### Crystals that contain silver: net spin moments per atom

Below are net spin moments per atom for 8 crystals that contain silver. These are calculated values, obtained with r2SCAN in the unnamed code. Mean atomic mass comes from the chemical formula, not from the calculations.

```json
[
  {"crystal": "TiNb5Co8Ag2", "structure": "P2/m", "mean atomic mass (u)": 75.0, "net moment per atom (μB)": 0.5},
  {"crystal": "Al2CoAg", "structure": "P4/mmm", "mean atomic mass (u)": 55.2, "net moment per atom (μB)": 0.2},
  {"crystal": "VAg4", "structure": "C2/m", "mean atomic mass (u)": 96.5, "net moment per atom (μB)": 0.0},
  {"crystal": "CoAg2GeSe4", "structure": "Pmn2_1", "mean atomic mass (u)": 82.9, "net moment per atom (μB)": 0.4},
  {"crystal": "Ni3Ag4Ir", "structure": "R3m", "mean atomic mass (u)": 100.0, "net moment per atom (μB)": 0.3},
  {"crystal": "Co2Cu2AgAuSn2", "structure": "Pmmm", "mean atomic mass (u)": 98.4, "net moment per atom (μB)": 0.4},
  {"crystal": "KMnAgCl6", "structure": "P312", "mean atomic mass (u)": 46.1, "net moment per atom (μB)": 0.3},
  {"crystal": "InFeAgPd", "structure": "F-43m", "mean atomic mass (u)": 96.2, "net moment per atom (μB)": 0.8}
]
```

In this table the mean atomic mass and the net spin moment per atom show no clear relation. Of all crystals listed, InFeAgPd has the largest net spin moment per atom (0.8 μB) and VAg4 the smallest (0.0 μB).